## Calculated lattice parameter a and transverse speed of sound for crystals with the cubic perovskite structure that contain fluorine

Here are lattice parameter a and transverse speed of sound for 8 crystals with the cubic perovskite structure that contain fluorine. None of these are measured. They were calculated with PET-OMat-S in UPET 0.3.1.

| crystal | a (Å) | transverse speed of sound (km/s) |
|---|---|---|
| CsSnF3 | 4.80 | 1.917 |
| KSnF3 | 4.73 | 2.053 |
| CaTlF3 | 4.51 | 2.085 |
| KPdF3 | 4.30 | 2.256 |
| KCdF3 | 4.47 | 2.327 |
| CsMnF3 | 4.40 | 2.457 |
| CsMgF3 | 4.25 | 2.817 |
| KMnF3 | 4.26 | 2.954 |

Sort the crystals by transverse speed of sound. The lattice parameter a then mostly falls along the list. So a higher transverse speed of sound tends to go with a smaller lattice parameter a. KCdF3 and KPdF3 are one exception. The transverse speed of sound of KCdF3 is higher (2.327 km/s against 2.256 km/s). But its lattice parameter a is larger (4.47 Å against 4.30 Å).